Crystals that contain gallium: calculated formation energy, density of states near the Fermi level, band gap and mean nearest-neighbour distance

Here are the formation energy, density of states near the Fermi level, band gap and mean nearest-neighbour distance I calculated for 15 crystals that contain gallium, using LDA as implemented in CP2K 2026.2.

```json
[
  {"crystal": "AlGaSbP (R3m)", "formation energy (eV/atom)": -0.240, "DOS within 0.2 eV of the Fermi level (states/eV per atom)": 0.030, "band gap (eV)": 0.000, "mean nearest-neighbour distance (Å)": 2.424},
  {"crystal": "Ga2SbP (P3m1)", "formation energy (eV/atom)": -0.196, "DOS within 0.2 eV of the Fermi level (states/eV per atom)": 0.051, "band gap (eV)": 0.000, "mean nearest-neighbour distance (Å)": 2.418},
  {"crystal": "Ga2PN (P-6m2)", "formation energy (eV/atom)": 0.338, "DOS within 0.2 eV of the Fermi level (states/eV per atom)": 0.053, "band gap (eV)": 0.000, "mean nearest-neighbour distance (Å)": 2.099},
  {"crystal": "ZnGa2GeO6 (P-6m2)", "formation energy (eV/atom)": -1.748, "DOS within 0.2 eV of the Fermi level (states/eV per atom)": 0.069, "band gap (eV)": 0.000, "mean nearest-neighbour distance (Å)": 1.865},
  {"crystal": "Al2GaPN2 (P3m1)", "formation energy (eV/atom)": -0.796, "DOS within 0.2 eV of the Fermi level (states/eV per atom)": 0.095, "band gap (eV)": 0.000, "mean nearest-neighbour distance (Å)": 1.976},
  {"crystal": "AlGa3AsN3 (P3m1)", "formation energy (eV/atom)": -0.526, "DOS within 0.2 eV of the Fermi level (states/eV per atom)": 0.107, "band gap (eV)": 0.000, "mean nearest-neighbour distance (Å)": 1.978},
  {"crystal": "GaCBr (P-3m1)", "formation energy (eV/atom)": -0.061, "DOS within 0.2 eV of the Fermi level (states/eV per atom)": 0.135, "band gap (eV)": 0.000, "mean nearest-neighbour distance (Å)": 2.047},
  {"crystal": "GaInSbN (R3m)", "formation energy (eV/atom)": -0.197, "DOS within 0.2 eV of the Fermi level (states/eV per atom)": 0.204, "band gap (eV)": 0.000, "mean nearest-neighbour distance (Å)": 2.200},
  {"crystal": "Ga3BSb2N2 (Pm)", "formation energy (eV/atom)": -0.247, "DOS within 0.2 eV of the Fermi level (states/eV per atom)": 0.237, "band gap (eV)": 0.000, "mean nearest-neighbour distance (Å)": 2.013},
  {"crystal": "Ga2Sb2As3P (R3m)", "formation energy (eV/atom)": 0.056, "DOS within 0.2 eV of the Fermi level (states/eV per atom)": 0.282, "band gap (eV)": 0.000, "mean nearest-neighbour distance (Å)": 2.513},
  {"crystal": "GaGe2BiTe5 (R3m)", "formation energy (eV/atom)": -0.120, "DOS within 0.2 eV of the Fermi level (states/eV per atom)": 0.317, "band gap (eV)": 0.000, "mean nearest-neighbour distance (Å)": 2.871},
  {"crystal": "GaIn3P4 (I-43m)", "formation energy (eV/atom)": 0.151, "DOS within 0.2 eV of the Fermi level (states/eV per atom)": 0.373, "band gap (eV)": 0.000, "mean nearest-neighbour distance (Å)": 2.515},
  {"crystal": "GaSi (I-4m2)", "formation energy (eV/atom)": 0.245, "DOS within 0.2 eV of the Fermi level (states/eV per atom)": 0.415, "band gap (eV)": 0.000, "mean nearest-neighbour distance (Å)": 2.556},
  {"crystal": "GaSb3N4 (P-43m)", "formation energy (eV/atom)": 0.558, "DOS within 0.2 eV of the Fermi level (states/eV per atom)": 0.502, "band gap (eV)": 0.000, "mean nearest-neighbour distance (Å)": 2.101},
  {"crystal": "Cr3GaB4 (Pmmm)", "formation energy (eV/atom)": -0.408, "DOS within 0.2 eV of the Fermi level (states/eV per atom)": 0.554, "band gap (eV)": 0.000, "mean nearest-neighbour distance (Å)": 1.930}
]
```

The formation energy ranges from −1.748 eV/atom for ZnGa2GeO6 up to 0.558 eV/atom for GaSb3N4. The formation energy follows the mean nearest-neighbour distance fairly well, in the sense that crystals whose mean nearest-neighbour distance is larger mostly have a higher formation energy too. An example that does not follow the pattern is GaGe2BiTe5, whose mean nearest-neighbour distance of 2.871 Å exceeds the 2.101 Å of GaSb3N4, while the formation energy of GaGe2BiTe5 (−0.120 eV/atom) is lower than that of GaSb3N4 (0.558 eV/atom).